# The volume per atom and maximum atomic spin moment of crystals of space group R-3m

The table covers 10 crystals of space group R-3m. Its columns give the volume per atom and maximum atomic spin moment, as calculated with PBEsol in VASP.

```
crystal     volume per atom (Å³)  max. spin moment of an atom (μB)
CaCr4O8                    12.16                               2.6
Al2FeCo4Mo                 11.77                               2.8
CeMg4Ag2Pt                 20.47                               0.9
CoMo                       12.84                               0.4
Li4Mn3NiO8                  8.24                               2.2
CoCuW4                     15.68                               0.7
NaMn4O8                    12.16                               2.6
CoCu4Ag                    14.56                               1.5
InFe6Si                    11.79                               2.4
In2Fe3                     15.25                               2.0
```

CeMg4Ag2Pt has the largest volume per atom in the table (20.47 Å³). The smallest belongs to Li4Mn3NiO8 (8.24 Å³). Crystals with a larger volume per atom mostly have a smaller maximum atomic spin moment. CaCr4O8 goes against this tendency when set beside Li4Mn3NiO8. Its volume per atom is larger (12.16 Å³ against 8.24 Å³). Its maximum atomic spin moment is larger (2.6 μB against 2.2 μB). The comparison of CeMg4Ag2Pt with CoMo also runs against the tendency. The volume per atom of CeMg4Ag2Pt is 20.47 Å³, and that of CoMo is 12.84 Å³. The maximum atomic spin moment of CeMg4Ag2Pt, however, is larger, at 0.9 μB compared with 0.4 μB. Averaged over the 3 crystals that contain oxygen, the volume per atom is 10.85 Å³. Averaged over the others, it is 14.62 Å³.